Computed density of states near the Fermi level, maximum atomic spin moment and surface energy of films that contain tin

We calculated the density of states near the Fermi level, maximum atomic spin moment and surface energy of 14 films that contain tin with PBEsol in GPAW. The table gives the values.

```
crystal,crystal structure,film,DOS within 0.2 eV of the Fermi level (states/eV per atom),max. spin moment of an atom (μB),surface energy (J/m²)
VGeSn(010),Fdd2,11.2 Å,0.909,1.59,1.1
MnSn2(101),I4/mcm,10.3 Å,0.611,2.75,1.0
VCo2Sn(110),Heusler,4.2 Å,1.277,0.18,1.6
MnAl2FeSn2(001),P-4m2,17.9 Å,0.713,2.04,1.0
CuSnO2(100),I4mm,7.7 Å,0.502,0.33,0.6
FeSn2(101),I4/mcm,8.1 Å,0.802,2.04,1.0
MnNi2Sn(110),Heusler,4.2 Å,0.790,3.58,1.5
TiCo2Sn(110),Heusler,8.5 Å,0.780,0.67,1.8
TiMn2Sn(100),Ama2,6.6 Å,1.085,2.48,1.6
CrSn2(0001),P6_222,7.4 Å,0.742,3.08,0.6
CaMnSn(100),P4/nmm,8.9 Å,0.842,3.18,1.0
CoSn(10-10),P6/mmm,10.5 Å,0.859,0.78,1.7
MnAl2ReSn2(001),P-4m2,18.3 Å,0.399,2.66,1.1
Tl2NiSnTe4(100),I-42m,8.4 Å,0.771,0.81,0.3
```

The values did not reveal any clear link between the maximum atomic spin moment and the surface energy. The 3 crystals that contain cobalt had a mean maximum atomic spin moment of 0.54 μB, against 2.23 μB for the remaining crystals. The largest maximum atomic spin moment in the table was found for MnNi2Sn(110) (3.58 μB), the smallest maximum atomic spin moment for VCo2Sn(110) (0.18 μB).